### Density of states near the Fermi level, formation energy, elastic constant C13 and density of crystals that contain antimony from calculation

This table holds calculated values, not measured ones: the density of states near the Fermi level, formation energy, elastic constant C13 and density of 8 crystals that contain antimony, obtained with r2SCAN in VASP.

| crystal | structure | DOS within 0.2 eV of the Fermi level (states/eV per atom) | formation energy (eV/atom) | C13 (GPa) | density (g/cm³) |
|---|---|---|---|---|---|
| BaSbPO2 | P4/mmm | 0.449 | -1.210 | 26 | 5.85 |
| PtSb | NiAs type | 0.445 | -0.441 | 100 | 12.60 |
| Ga2SbAs | P3m1 | 0.018 | -0.291 | 24 | 5.41 |
| In2SbAs | R3m | 0.027 | -0.291 | 27 | 5.56 |
| GaInSb2 | R3m | 0.015 | -0.212 | 25 | 5.54 |
| AlIn3Sb3N | P3m1 | 0.142 | 0.054 | 34 | 5.46 |
| InBSbN | P3m1 | 0.116 | 0.071 | 36 | 6.24 |
| In2SbN | P-4m2 | 0.406 | 0.171 | 62 | 6.32 |

I find the highest elastic constant C13 for PtSb, 100 GPa, and the lowest for Ga2SbAs, 24 GPa. A higher density usually goes with a higher elastic constant C13 here. The tendency does not hold for BaSbPO2 and AlIn3Sb3N. The density of BaSbPO2 is 5.85 g/cm³ and that of AlIn3Sb3N is 5.46 g/cm³, but the elastic constant C13 of BaSbPO2, 26 GPa, is lower than the 34 GPa of AlIn3Sb3N.